**Change in volume per atom and distance to the site's neighbours of arsenic-doped crystals**

Each row gives the change in volume per atom and distance to the site's neighbours of one of 10 arsenic-doped crystals, as calculated with r2SCAN+D3(BJ) in the unnamed code.

```
crystal       crystal structure                      defect  change in volume (%)  mean distance to neighbours (Å)
KNaSe              half-Heusler  As-doped, cell of 24 atoms                 1.099                             3.18
SbTe                      P-3m1  As-doped, cell of 48 atoms                -0.582                             3.00
Bi2Te2S                    R-3m  As-doped, cell of 35 atoms                -0.911                             2.95
Bi3Sb3Te5Se4                 P1  As-doped, cell of 30 atoms                -1.515                             2.80
Cd3SeS2                   P-3m1  As-doped, cell of 24 atoms                 0.929                             2.74
In2SeS                      R3m  As-doped, cell of 32 atoms                 0.222                             2.58
PtTe2                 CdI2 type  As-doped, cell of 27 atoms                -1.517                             2.57
NbSe2                  P6_3/mmc  As-doped, cell of 24 atoms                -0.687                             2.56
GaP                    wurtzite  As-doped, cell of 48 atoms                 0.875                             2.49
LiNbO3                      R3c  As-doped, cell of 40 atoms                 3.728                             2.12
```

Of all entries, As-doped LiNbO3 has the largest change in volume per atom, at 3.728 %, and As-doped PtTe2 the smallest, at -1.517 %. Change in volume per atom does not follow distance to the site's neighbours in any clear way across these crystals. Averaged over the 4 crystals that contain tellurium, the change in volume per atom is -1.131 %. For the remaining crystals it is 1.028 %.